Each row holds one of 12 crystals that contain copper. The columns give minimum optical phonon frequency, Debye temperature and formation energy. The values come from calculations with PET-OMat-S in UPET.

```
crystal,min. optical phonon at Γ (cm⁻¹),elastic Debye temperature (K),formation energy (eV/atom)
KCuH3 (cubic perovskite),194.27,522.9,0.0273
Al6Ni2CuPt (P3m1),82.77,473.2,-0.6101
CoCu (Pmm2),82.19,402.1,0.1357
Al3Cu (P4/mmm),90.09,360.9,-0.0910
Cu3Ru (Pmmm),87.11,340.3,0.2138
Co3Cu3Sn2 (Amm2),84.79,334.6,0.0773
Cu7W (Fm-3m),69.98,287.1,0.3255
In2Ni2Cu (P3m1),75.71,250.2,-0.0505
CuGeTeSe (P4/mmm),-73.53,243.5,-0.0464
Cu3Pb (R-3m),43.99,180.1,0.1253
CuAuPdSn (Pmm2),52.57,168.3,-0.2138
CuAuSb2 (P-3m1),64.96,167.4,-0.0267
```

The Debye temperature is highest for KCuH3 (522.9 K). It is lowest for CuAuSb2 (167.4 K). The table shows a tendency. As the Debye temperature grows, the minimum optical phonon frequency mostly grows as well. Compare CuGeTeSe with CuAuSb2. The Debye temperature of CuGeTeSe is higher: 243.5 K against 167.4 K. The minimum optical phonon frequency of CuGeTeSe is lower: -73.53 cm⁻¹ against 64.96 cm⁻¹. The table gives imaginary phonon frequencies with a negative sign. Any such entry indicates that this form of the structure is unstable.